# Calculated values for crystals of space group Fm-3m that contain oxygen: density and lattice parameter a

Collected below are the density and lattice parameter a of 10 crystals of space group Fm-3m that contain oxygen, obtained from PET-OMat-S calculations carried out with UPET. As for the mean atomic mass, it follows from the formula alone and is not a product of the calculations.

```
crystal    density (g/cm³)   a (Å)  mean atomic mass (u)
Ba2ZnWO6              7.32  8.2557                    62
Sr2GaBiO6             6.65  8.1910                    55
Ba2ScNbO6             5.84  8.3334                    51
Sr2AlBiO6             6.43  8.0623                    51
LaAl2BiO6             7.54  7.5959                    50
La2MnNiO6             6.89  7.7754                    49
Sr2MgOsO6             6.37  7.9696                    49
Nd2AlFeO6             7.10  7.5879                    47
CoGe2TeO6             5.76  7.9030                    43
Ca2TiMoO6             4.30  7.9049                    32
```

At the upper end of the lattice parameter a values stands Ba2ScNbO6 with 8.3334 Å. The lower end is held by Nd2AlFeO6, with 7.5879 Å. The table shows a general tendency for the mean atomic mass to rise with the lattice parameter a, even if individual crystals depart from it. The tendency is not without exceptions. Thus Ca2TiMoO6 has a larger lattice parameter a than LaAl2BiO6 (7.9049 Å against 7.5959 Å), yet its mean atomic mass is lower: 32 u compared with 50 u.